### Calculated volume per atom and density of crystals that contain bismuth

The volume per atom and density given here for 11 crystals that contain bismuth are calculated values (SevenNet-0, SevenNet). The mean atomic mass in the table is determined by the composition alone and is not an output of the calculations.

| crystal | structure | mean atomic mass (u) | volume per atom (Å³) | density (g/cm³) |
|---|---|---|---|---|
| GaBiO3 | I4/mcm | 65 | 11.837 | 9.2 |
| SrBi3 | Cu3Au type | 179 | 32.620 | 9.1 |
| TaPb2BiO6 | Amm2 | 90 | 17.743 | 8.4 |
| In3BiO6 | R3 | 65 | 14.098 | 7.6 |
| VBi2SbO8 | P-1 | 60 | 13.421 | 7.4 |
| TlBiS2 | R-3m | 119 | 27.974 | 7.1 |
| ScBiSeO2 | Cmcm | 73 | 17.181 | 7.1 |
| LiScBi2O7 | C2 | 53 | 14.076 | 6.2 |
| Ga3BiO7 | R3m | 48 | 12.961 | 6.2 |
| Al2InBi2As | Cm | 110 | 31.462 | 5.8 |
| Li2NbBiO6 | P4/m | 41 | 12.638 | 5.4 |

With 32.620 Å³, the volume per atom of SrBi3 is the largest in the set. With 11.837 Å³, that of GaBiO3 is the smallest. In general, the volume per atom is larger where the mean atomic mass is higher. One deviation concerns GaBiO3 and LiScBi2O7: with 65 u against 53 u, GaBiO3 has the higher mean atomic mass, yet its volume per atom, 11.837 Å³, is smaller than the 14.076 Å³ of LiScBi2O7.